The table below lists the bulk modulus and estimated Vickers hardness of 16 crystals of space group Imm2, all calculated with MACE-MPA-0 in MACE.

```
crystal      bulk modulus (GPa)  estimated Vickers hardness (GPa)
In3As2P                    59.0                                 4
Al4InSbAs4                 65.8                                 4
Ga3As2P                    73.3                                 6
GaIn2Sb3                   43.7                                 3
B3SbP2                    139.6                                 9
Al2In3P5                   83.1                                 6
AlGaInP3                   82.8                                 6
Al3In2Sb4As                49.0                                 3
Al3Ga2AsP4                 88.5                                 6
Ge3Sn3N8                  188.8                                15
GaB2P3                    102.2                                 8
AlGa4Sb3As2                51.1                                 4
B3SbAsP                   155.4                                 9
Al3Ga2As4P                 78.9                                 6
AlGaBP3                    87.5                                 6
Ga3In2Sb5                  45.4                                 3
```

On the whole, the bulk modulus follows the estimated Vickers hardness: where the estimated Vickers hardness is higher, the bulk modulus tends to be higher too.